Below are PBE values of work function, density of states near the Fermi level and surface energy for 13 films that contain carbon, obtained with GPAW.

```
crystal          crystal structure    film  work function (eV)  DOS within 0.2 eV of the Fermi level (states/eV per atom)  surface energy (J/m²)
TiC(001)                 rock salt  13.0 Å                4.51                                                      0.135                  1.604
ScTaC2(11-20)                 R-3m   9.6 Å                3.61                                                      0.268                  3.079
Si2GeC(11-20)                  R3m   6.8 Å                4.46                                                      0.290                  0.533
Ta2NbC3(001)                  Immm  19.0 Å                4.15                                                      0.384                  3.335
VC(001)                  rock salt   6.3 Å                4.05                                                      0.599                  1.223
HfTi2C3(10-10)               P-3m1   8.2 Å                4.04                                                      0.612                  3.978
TiTaAlC(11-20)              P6_3mc   4.6 Å                3.77                                                      0.631                  2.614
NbCr3C4(100)                  C2/m   9.6 Å                3.97                                                      0.667                  2.360
Nb2CS(010)                    Imm2   7.9 Å                4.41                                                      0.671                  2.279
Re2C(10-10)               P6_3/mmc   5.0 Å                4.74                                                      0.676                  3.078
ZrWC(11-20)                   P3m1   7.9 Å                3.31                                                      0.717                  2.610
V2CN(110)                   P4/mmm   8.3 Å                3.96                                                      0.809                  1.101
Ti4Al2CN(10-10)              P-3m1   5.3 Å                4.22                                                      0.827                  2.331
```

The density of states near the Fermi level ranges from 0.135 states/eV per atom for TiC(001) to 0.827 states/eV per atom for Ti4Al2CN(10-10). No clear trend links the density of states near the Fermi level to the work function for these crystals.